### Table of volume per atom, shear modulus and band gap for crystals of three elements

The values below were calculated, not measured. They cover volume per atom, shear modulus and band gap for 12 crystals of three elements and were obtained with PBE+D3 in VASP.

```
crystal                     volume per atom (Å³)  shear modulus (GPa)  band gap (eV)
ZnSiN2 (R-3m)                              8.613                122.2            2.3
ZnGeN2 (R-3m)                              9.655                 92.3            0.8
LaHS (P4/nmm)                             17.699                 42.1            0.0
Zn2TeS (P-4m2)                            23.742                 26.9            1.0
CsCuCl3 (cubic perovskite)                24.550                 18.7            0.0
Al3SbAs2 (I-4m2)                          25.207                 35.6            1.1
CsRb3H4 (Pm-3m)                           28.358                  7.6            2.5
Cd2TeS (P-4m2)                            29.769                 13.0            0.5
CsHgCl3 (cubic perovskite)                30.894                 12.8            0.0
Cs3RbH4 (Pm-3m)                           31.017                  6.9            1.8
CsCaCl3 (cubic perovskite)                31.982                 16.6            5.4
CsPbCl3 (cubic perovskite)                36.465                 12.2            2.1
```

The highest shear modulus was found for ZnSiN2, at 122.2 GPa. The lowest shear modulus was that of Cs3RbH4, at 6.9 GPa. On the whole, a larger volume per atom went with a lower shear modulus in this table.

Against this tendency, CsCaCl3 had a larger volume per atom than CsRb3H4 (31.982 Å³ and 28.358 Å³) but a higher shear modulus (16.6 GPa and 7.6 GPa). A mean shear modulus of 80.5 GPa was found for the 3 crystals that contain zinc, and of 18.4 GPa for the others.